**Table of maximum atomic spin moment and volume per atom, crystals of space group I4/m**

The table below lists the maximum atomic spin moment and volume per atom of 15 crystals of space group I4/m, calculated with PBE in VASP. The mean atomic mass is not a product of the calculations. It is fixed by the chemical formula.

```
crystal       mean atomic mass (u)  max. spin moment of an atom (μB)  volume per atom (Å³)
Cr9FeSi6                     43.27                               1.3                 12.14
V9FeC6                       36.65                               1.2                  9.32
NaSr4Fe10P10                 49.67                               0.0                 16.39
Sr2MgReS6                    57.81                               0.6                 21.91
MnAu4                       168.56                               4.0                 17.28
Co8Pt4Ge5                    95.00                               0.7                 13.34
Sr2NbRuO6                    46.52                               0.8                 12.82
Nb5Ni4Si4                    62.43                               0.0                 14.12
NbMn4Ni4As4                  65.16                               3.2                 13.80
V5Ni4Si4                     46.29                               0.0                 12.43
Ti2Cr2FeSb2                  71.30                               1.6                 16.98
NbV4Cu4P4                    51.90                               0.0                 12.84
Hf8TiFe11                   104.50                               2.9                 14.77
BaNi8P4                      56.21                               0.0                 13.72
Sr2PdIrO6                    56.99                               1.2                 13.26
```

A higher mean atomic mass generally goes together with a larger volume per atom in this table. Comparing Co8Pt4Ge5 with NaSr4Fe10P10 gives a counterexample. The mean atomic mass is higher for Co8Pt4Ge5 (95.00 u against 49.67 u), while the volume per atom is smaller (13.34 Å³ against 16.39 Å³). With values of 57.81 u and 56.99 u, Sr2MgReS6 and Sr2PdIrO6 hardly differ in mean atomic mass. Their volume per atom, however, is 21.91 Å³ and 13.26 Å³ respectively.